Below you'll find band gaps for 12 crystals that contain selenium. These are calculated values (HSE06@PBE, run in GPAW). For the geometries, I used structures that had already been relaxed with PBE, a different method. The values for mean atomic mass follow from the formula alone and weren't calculated.

```
crystal      structure  band gap (eV)  mean atomic mass (u)
Ca2SeSO6        Pmn2_1          5.765                    29
Mg3Zn4CdSe8       P3m1          2.263                    67
Mg3Cd3Te5Se       P3m1          1.845                    94
K4SeS4           P-43m          1.796                    40
Sn2SeS3           R-3m          1.478                    69
ZrHfSe4         P2_1/m          1.465                    98
Ga6Se7          P2_1/m          1.190                    75
ZrHfSe4           Pmmn          1.141                    98
Cd3HgSe2S2        Pmm2          1.076                    95
Zn6Te2SeS3        P3m1          0.945                    69
GaTlSe2           I222          0.830                   108
Pb6Te2SeS3        P2/m          0.532                   139
```

The band gap ranges from 0.532 eV for Pb6Te2SeS3 up to 5.765 eV for Ca2SeSO6. There is a general tendency for the band gap to be smaller where the mean atomic mass is higher, with some exceptions. ZrHfSe4 (P2_1/m) and Zn6Te2SeS3 go against it. The mean atomic mass of ZrHfSe4 (P2_1/m) is higher than that of Zn6Te2SeS3 (98 u and 69 u), but the band gap of ZrHfSe4 (P2_1/m) is larger: 1.465 eV compared with 0.945 eV.